Using VASP and r2SCAN, I worked out the density, mean nearest-neighbour distance and formation energy of 12 crystals that contain titanium. The results are gathered in the table. Unlike the other values, the mean atomic mass comes straight from the chemical formula. Whether each of these crystals can be made is not something these calculations reveal, and some of them are known only on paper.

| crystal | density (g/cm³) | mean atomic mass (u) | mean nearest-neighbour distance (Å) | formation energy (eV/atom) |
|---|---|---|---|---|
| TiCr2Ga5 (I4/mmm) | 6.9 | 62.6 | 2.64 | −0.202 |
| Ti2TaNbCu2Ru2 (Pmm2) | 9.7 | 87.4 | 2.65 | −0.272 |
| Ti2Co3Ir3 (R-3m) | 13.6 | 106.1 | 2.62 | −0.418 |
| Ti2SiGe (Cmmm) | 5.4 | 49.1 | 2.60 | −0.502 |
| TiNbSiC (R3m) | 5.5 | 45.2 | 2.29 | −0.632 |
| Ti6C5N (P-3m1) | 5.0 | 30.1 | 2.14 | −1.219 |
| ZrHfTi2NbN5 (Imm2) | 8.2 | 52.8 | 2.18 | −1.797 |
| Hf3Ti5N8 (P2/m) | 8.9 | 55.4 | 2.15 | −1.964 |
| TiW2MoO8 (Cm) | 8.0 | 53.3 | 1.95 | −2.297 |
| TiSi3O8 (P3m1) | 1.9 | 21.7 | 1.62 | −3.057 |
| Sr2HfTiO6 (C2/m) | 6.5 | 49.8 | 2.10 | −3.613 |
| Hf3TiO8 (P2/m) | 8.3 | 59.3 | 2.03 | −3.739 |

Of all the crystals in the table, TiCr2Ga5 has the highest formation energy, −0.202 eV/atom. The lowest formation energy, −3.739 eV/atom, belongs to Hf3TiO8. I see a general tendency for the mean nearest-neighbour distance to be larger when the formation energy is higher. It is a tendency, not a law.

The tendency does not hold for TiW2MoO8 compared with Sr2HfTiO6. Although the formation energy of TiW2MoO8 is higher (−2.297 eV/atom against −3.613 eV/atom), its mean nearest-neighbour distance, 1.95 Å, is smaller than the 2.10 Å of Sr2HfTiO6. Averaging the formation energy gives −3.176 eV/atom for the 4 crystals that contain oxygen and −0.876 eV/atom for all the others.